For 9 point defects in crystals that contain molybdenum, the defect formation energy, outward shift of the neighbours and maximum shift of a host atom were calculated with PET-MAD-S 1.6 in UPET 0.3.1. The results are listed in the table below.

| crystal | crystal structure | defect | defect formation energy (eV) | mean outward shift of neighbours (Å) | max. shift of a host atom (Å) |
|---|---|---|---|---|---|
| NbMoCN | P3m1 | N-on-C antisite, cell of 36 atoms | -0.8 | 0.02 | 0.03 |
| MoN | P6_3/mmc | Mo vacancy (site 1 of 2), −1% biaxial strain in the (0001) plane, cell of 31 atoms | 0.4 | 0.04 | 0.15 |
| WMoN2 | Pmm2 | N vacancy (next to 4 Mo and 2 W), cell of 31 atoms | 0.9 | 0.04 | 0.05 |
| Ta2Mo2CN3 | P3m1 | Mo-on-Ta antisite (next to 6 N), cell of 32 atoms | 1.2 | -0.01 | 0.13 |
| Al5CuMo2 | P4/mmm | Cu-on-Mo antisite (next to 12 Al), cell of 32 atoms | 1.4 | -0.02 | 0.08 |
| Mo5As4 | I4/m | Mo vacancy (12-fold site), cell of 26 atoms | 1.7 | -0.03 | 0.14 |
| W3MoSi7Ge | I4mm | Si vacancy (next to 1 Ge, 4 Si and 5 W), cell of 23 atoms | 1.8 | -0.04 | 0.19 |
| NiMoP2 | P6_3/mmc | P vacancy, cell of 31 atoms | 2.0 | 0.07 | 0.17 |
| Nb3MoCN2 | I4mm | Nb vacancy (5-fold site), cell of 34 atoms | 2.2 | 0.00 | 0.17 |

The maximum shift of a host atom ranges from 0.03 Å for the N-on-C antisite in NbMoCN to 0.19 Å for the Si vacancy in W3MoSi7Ge. As a rule, a higher defect formation energy goes with a larger maximum shift of a host atom, though not in every case. Compare the Cu-on-Mo antisite in Al5CuMo2 (defect formation energy 1.4 eV, maximum shift of a host atom 0.08 Å) with the Mo vacancy in MoN (defect formation energy 0.4 eV, maximum shift of a host atom 0.15 Å). The defect formation energy is higher for the Cu-on-Mo antisite in Al5CuMo2, but the maximum shift of a host atom is smaller, contrary to the tendency.

Energies of the defects refer to the neutral state and to exchange of atoms with the pure elements.